The table lists work function and density of states near the Fermi level for 9 films that contain iridium. All values were obtained from LDA calculations in SIESTA 5.4.2. Prior to these calculations, the geometries were relaxed using PBEsol.

```
crystal                crystal structure                    film  work function (eV)  DOS within 0.2 eV of the Fermi level (states/eV per atom)
PtIrSi2(010)                      Pmc2_1                  18.1 Å                4.79                                                        0.2
AgIrTe4(010)                      P2_1/c                  13.2 Å                4.74                                                        0.3
PtIrSiGe(010)                     P2_1/m                   7.2 Å                4.88                                                        0.5
IrSn2(111)                      fluorite                   7.3 Å                4.51                                                        0.5
Al5Co2NiIr2(110)                       –  8 Å, Al at the surface                4.40                                                        0.6
Al13Co6Ni3Ag2Ir6(110)                  –  8 Å, Ag at the surface                4.45                                                        0.6
TiIrSi(010)                         Pnma                   7.7 Å                4.60                                                        0.8
Ni2Ir3(100)                         C2/m                   7.5 Å                5.47                                                        1.6
RhIr3(010)                          C2/m                   4.1 Å                4.63                                                        1.7
```

Across the set, density of states near the Fermi level spans 0.2 states/eV per atom (PtIrSi2(010)) to 1.7 states/eV per atom (RhIr3(010)). No clear relation between work function and density of states near the Fermi level is apparent in this table. For TiIrSi(010) and RhIr3(010), the work functions almost coincide at 4.60 eV and 4.63 eV, while the densities of states near the Fermi level are 0.8 states/eV per atom and 1.7 states/eV per atom.